The estimated Vickers hardness, elastic constant C12, formation energy and elastic constant C44 of 9 crystals of space group P-43m are shown below. They were computed with MACE 0.3.16 at the MACE-MPA-0 level.

```
crystal   estimated Vickers hardness (GPa)  C12 (GPa)  formation energy (eV/atom)  C44 (GPa)
SnC7                                    18        164                      1.3106     167.18
Si7C                                     6         66                      0.1695      55.04
Si7Sn                                    6         61                      0.0784      47.27
Si3SnC4                                 18        123                      0.0606     151.50
InB3P4                                   6         93                      0.0506      55.92
Si3Ge5                                   7         56                      0.0168      54.63
GaIn3Sb4                                 3         36                     -0.1258      27.29
In4Sb3As                                 3         36                     -0.1408      26.23
Ga4SbAs3                                 4         44                     -0.2823      41.56
```

Most crystals with a higher formation energy also show a higher elastic constant C12. Compare Si7C and Si3SnC4. The formation energy is 0.1695 eV/atom for Si7C and 0.0606 eV/atom for Si3SnC4. The elastic constant C12 is 66 GPa for Si7C and 123 GPa for Si3SnC4. So Si7C has the higher formation energy but the lower elastic constant C12. Of the crystals in the table, SnC7 has the highest formation energy, at 1.3106 eV/atom. Ga4SbAs3 has the lowest, at -0.2823 eV/atom.